In the table, calculated values of the ionisation energy and minimum direct gap are given for 16 films with (100) faces that contain antimony. The calculations were performed with Quantum ESPRESSO at the PBEsol level.

| crystal | crystal structure | film | ionisation energy (eV) | minimum direct gap (eV) |
|---|---|---|---|---|
| Al2Ga3Sb4As(100) | Imm2 | 8.6 Å | 4.694 | 0.477 |
| GaIn4Sb5(100) | Imm2 | 4.6 Å | 4.814 | 1.188 |
| In5SbAs4(100) | I-4m2 | 6.6 Å | 4.704 | 0.656 |
| SrCdSbF(100) | P4/nmm | 8.9 Å | 3.082 | 0.583 |
| Ga5Sb3AsP(100) | – | 8 Å, P at the surface | 4.781 | 0.765 |
| BiSbSe3(100) | Pnma | 5.8 Å | 5.355 | 1.181 |
| VSbTe4(100) | Pmn2_1 | 3.6 Å | 5.002 | 0.618 |
| Ga5Sb3As2(100) | – | 8 Å, As at the surface | 4.700 | 0.708 |
| AlIn4Sb5(100) | Imm2 | 4.6 Å | 4.880 | 1.228 |
| Ga2In3SbAs4(100) | Imm2 | 8.5 Å | 4.733 | 0.725 |
| Al6SbAsP4(100) | – | 8 Å, Sb at the surface | 5.501 | 1.361 |
| Sr4BiSb(100) | I4mm | 5.0 Å | 2.357 | 0.352 |
| In5SbAs2P2(100) | I-4m2 | 4.3 Å | 4.823 | 1.074 |
| Ga5Sb3AsN(100) | – | 8 Å, N at the surface | 4.730 | 0.759 |
| ZnSb2O6(100) | P4_2/mnm | 9.4 Å | 8.074 | 1.462 |
| GaInSb2(100) | Pmn2_1 | 4.4 Å | 5.060 | 1.293 |

- The ionisation energy and the minimum direct gap are found to rise together in most cases.
- Not every pair fits. For VSbTe4(100) the ionisation energy is 5.002 eV and the minimum direct gap is 0.618 eV. For Ga5Sb3AsP(100) they are 4.781 eV and 0.765 eV. The minimum direct gap of VSbTe4(100) is smaller, although its ionisation energy is higher.
- For BiSbSe3(100) relative to AlIn4Sb5(100), too, the tendency is not observed. With 5.355 eV against 4.880 eV, the ionisation energy of BiSbSe3(100) is higher, whereas its minimum direct gap of 1.181 eV is smaller than the value of 1.228 eV found for AlIn4Sb5(100).
- For VSbTe4(100) and GaInSb2(100), the ionisation energy is nearly identical (5.002 eV and 5.060 eV), but the minimum direct gap differs markedly (0.618 eV and 1.293 eV).